# Calculated density, volume per atom and density of states near the Fermi level for crystals of two elements

Each row is one of 9 crystals of two elements, and the columns give the density, volume per atom and density of states near the Fermi level. The numbers are calculated, using MS-PBEl as implemented in VASP 6.6.1.

```
crystal            density (g/cm³)  volume per atom (Å³)  DOS within 0.2 eV of the Fermi level (states/eV per atom)
Si3C (R3m)                   2.693                 14.84                                                        0.2
BaSi2 (CdI2 type)            4.167                 25.70                                                        0.3
AlCu (P4/mmm)                5.733                 13.11                                                        0.3
Fe3As (Pm-3n)                8.302                 12.12                                                        0.6
Ru3As (Pm-3n)               11.099                 14.14                                                        1.6
RuMo (P-3m1)                11.174                 14.64                                                        1.0
TaMo5 (P4/mmm)              11.502                 15.90                                                        0.5
IrRu (P-3m1)                17.763                 13.71                                                        0.9
TaW (Cmmm)                  18.273                 16.57                                                        0.7
```

As a rough pattern, crystals with a higher density also tend to have a higher density of states near the Fermi level, though not every pair follows it. Not every pair fits. For TaW the density is 18.273 g/cm³ and for Ru3As it is 11.099 g/cm³, so TaW is ahead there. Its density of states near the Fermi level, however, is lower: 0.7 states/eV per atom for TaW, 1.6 states/eV per atom for Ru3As.

The density of states near the Fermi level spans from 0.2 states/eV per atom for Si3C up to 1.6 states/eV per atom for Ru3As. For Ru3As and RuMo the density is almost equal, 11.099 g/cm³ versus 11.174 g/cm³. The density of states near the Fermi level is not: 1.6 states/eV per atom versus 1.0 states/eV per atom.